Calculations with UPET at the PET-MAD-S 1.6 level supply the elastic constant C33 and volume per atom of the 14 crystals that contain lead assembled in the table.

| crystal | C33 (GPa) | volume per atom (Å³) |
|---|---|---|
| SnPbB12 (P4/mmm) | 388 | 10.358 |
| Si2PbN4 (R3m) | 251 | 10.899 |
| MgPb2F6 (P-3m1) | 101 | 15.079 |
| Sn5PbC6 (P3m1) | 267 | 16.450 |
| AlPbS2F (P4/mmm) | 193 | 17.556 |
| Pd3Pb2As (R-3m) | 181 | 19.395 |
| Ag4PbSb2 (R-3m) | 74 | 23.131 |
| Mg2Pb (CdI2 type) | 67 | 25.046 |
| Cu2GePbSe4 (I-4) | 66 | 25.363 |
| HgPb2SeS2 (P3m1) | 81 | 25.701 |
| InPb2 (I4/mmm) | 61 | 29.765 |
| CdPbSe2 (P-4m2) | 49 | 34.076 |
| Sn4Pb (I-4m2) | 50 | 36.848 |
| CdPbTe2 (P3m1) | 46 | 40.867 |

CdPbTe2 has the lowest elastic constant C33 in the table, 46 GPa, whereas that of SnPbB12, 388 GPa, is the highest. Taken together, the entries show the volume per atom falling as the elastic constant C33 grows in most cases, so that a higher elastic constant C33 mostly goes with a smaller volume per atom. One pair that goes against it is AlPbS2F and MgPb2F6. Although AlPbS2F has the higher elastic constant C33, 193 GPa compared with 101 GPa, its volume per atom of 17.556 Å³ is larger than the 15.079 Å³ of MgPb2F6.